Table of effective electron mass and band gap: crystals that contain tin

Using CP2K at the PBE level, I obtained the effective electron mass and band gap of 8 crystals that contain tin, as listed below. All structures were first relaxed with PBEsol, and I used them as they were. I obtained the mean atomic mass from the formula of each crystal, not from the calculations.

| crystal | structure | electron mass (mₑ) | mean atomic mass (u) | band gap (eV) |
|---|---|---|---|---|
| Hf4SiGeSn2O16 | P-4m2 | 0.5 | 54.5 | 3.36 |
| K2SiSnCO7 | P2_1/m | 0.7 | 29.1 | 3.26 |
| Hf2SnPb3O9 | P4mm | 0.3 | 82.8 | 2.35 |
| LaTiAlSnO6 | F-43m | 1.1 | 42.8 | 1.97 |
| In2GeSnO7 | Cm | 0.2 | 48.5 | 1.62 |
| Ge3SnO8 | Immm | 0.2 | 38.7 | 1.19 |
| LiInSn2O6 | Pmm2 | 0.2 | 45.5 | 0.96 |
| SnO2 | P4_2/mnm | 0.2 | 50.2 | 0.91 |

Crystals with a larger effective electron mass mostly have a larger band gap as well. One counterexample is LaTiAlSnO6 compared with Hf4SiGeSn2O16. Its effective electron mass is larger (1.1 mₑ versus 0.5 mₑ), while its band gap is smaller (1.97 eV versus 3.36 eV). With PBE, calculated band gaps usually come out smaller than measured values.